## Memo on band gaps of crystals that contain gallium

I ran PBE calculations in SIESTA for 10 crystals that contain gallium and collected their band gaps in the table below. Structural relaxation was done separately, with PBEsol, before the calculations reported here. Mean atomic mass is fixed by the formula, so it is not a result of these calculations. With PBE, calculated band gaps usually come out below the measured ones. These calculations do not show whether all of these crystals can be made. Some of them exist only on paper.

\begin{tabular}{lrr}
\hline
crystal & band gap (eV) & mean atomic mass (u) \\
\hline
ScNbGa2Sb2 (Amm2) & 0.00 & 87 \\
Sc3Ga2N5 (I4/mmm) & 0.39 & 34 \\
GaRu (CsCl type) & 0.00 & 85 \\
Sc2Ga3BiN6 (P3m1) & 0.63 & 49 \\
La4GaCuO8 (C2/m) & 0.52 & 58 \\
Ba2YGaS5 (Cmc2\_1) & 1.67 & 66 \\
Al3Ga4InSb6As2 (Pm) & 0.18 & 85 \\
Ga2SbP (R3m) & 0.00 & 73 \\
GaB2PN2 (I-4m2) & 0.93 & 25 \\
Al3Ga3WO12 (R3) & 3.01 & 35 \\
\hline
\end{tabular}

In general, a larger band gap goes with a lower mean atomic mass in this set, with some exceptions. I find that Ba2YGaS5 and Sc3Ga2N5 break the tendency. Ba2YGaS5 has the larger band gap (1.67 eV to 0.39 eV), while its mean atomic mass, 66 u, is higher than that of Sc3Ga2N5, 34 u. Mean band gap: 0.06 eV for the 3 crystals that contain antimony, 1.02 eV for the others.